I calculated the surface energy and mean nearest-neighbour distance of 6 films with (110) faces that contain selenium with MACE-MPA-0+D3(BJ), using MACE, and collect the results in the table below.

```
crystal,crystal structure,film,surface energy (J/m²),mean nearest-neighbour distance (Å)
CdSe(110),zinc blende,8.8 Å,0.436,2.62
Cs2Pt3Se2S2(110),Fmm2,8.4 Å,0.961,2.62
Cd3Se2S(110),Cmc2_1,4.2 Å,0.387,2.55
MgSe(110),zinc blende,10.5 Å,0.654,2.53
ZnSe2(110),Pa-3,4.4 Å,0.481,2.43
ZnSe(110),zinc blende,4.0 Å,0.472,2.39
```

I find the highest surface energy for Cs2Pt3Se2S2(110) (0.961 J/m²) and the lowest surface energy for Cd3Se2S(110) (0.387 J/m²). The surface energy and the mean nearest-neighbour distance show no consistent relation across these crystals.